Crystals that contain tin, with calculated band gaps

The table below gives band gaps for 7 crystals that contain tin, calculated with evGW0@PBEsol using VASP 6.6.1. The crystal structures were relaxed beforehand with a different method, r2SCAN+rVV10. Keep in mind that the mean atomic mass is fixed by the formula alone and is not a calculated result.

| crystal | structure | mean atomic mass (u) | band gap (eV) |
|---|---|---|---|
| SnO | Pbcm | 67 | 2.4 |
| Ge7SnSe8 | Cm | 79 | 1.1 |
| Ge5Sn3Se8 | Cm | 84 | 1.1 |
| SnPbO2 | Pma2 | 89 | 2.1 |
| SnPbO2 | Pbcm | 89 | 2.1 |
| GeSn3Se4 | Cmc2_1 | 93 | 1.0 |
| Sn2TeSe | Pmn2_1 | 111 | 0.7 |

The mean atomic mass and the band gap mostly move in opposite directions: a higher mean atomic mass usually comes with a smaller band gap. SnPbO2 (Pma2) and Ge7SnSe8 are an example where the tendency fails: the mean atomic mass of SnPbO2 (Pma2) is higher (89 u against 79 u), and still its band gap, 2.1 eV, is larger than the 1.1 eV found for Ge7SnSe8. The mean band gap is 1.0 eV among the 4 crystals that contain selenium and 2.2 eV among the others.